### Calculated band gaps of crystals of four elements

Calculations with WC in Quantum ESPRESSO 7.5 gave band gaps for 8 crystals of four elements. The results are listed below. The crystal structures were relaxed beforehand with PBEsol, a different method. Unlike the other values, the mean atomic mass is fixed by the formula.

| crystal | structure | band gap (eV) | mean atomic mass (u) |
|---|---|---|---|
| CaLiAlF6 | P-31m | 2.578 | 20.9 |
| Na6Li2HfO6 | P1 | 2.948 | 28.4 |
| Sc3Zn2GaO8 | R-3m | 2.905 | 33.1 |
| SrCaCu3O5 | Imm2 | 0.000 | 39.8 |
| Al4B2As5P | Cm | 0.194 | 44.6 |
| Y2Al3In3N8 | R-3m | 1.386 | 44.7 |
| Y2Sc2InN5 | R3m | 0.527 | 45.3 |
| Zr2HfNbO8 | P-4m2 | 0.000 | 48.5 |

A larger band gap mostly goes with a lower mean atomic mass. Compare Y2Sc2InN5 and SrCaCu3O5. For Y2Sc2InN5, the band gap is 0.527 eV, for SrCaCu3O5 it is 0.000 eV. So the band gap of Y2Sc2InN5 is larger. But the mean atomic mass of Y2Sc2InN5, 45.3 u, is higher than that of SrCaCu3O5, 39.8 u.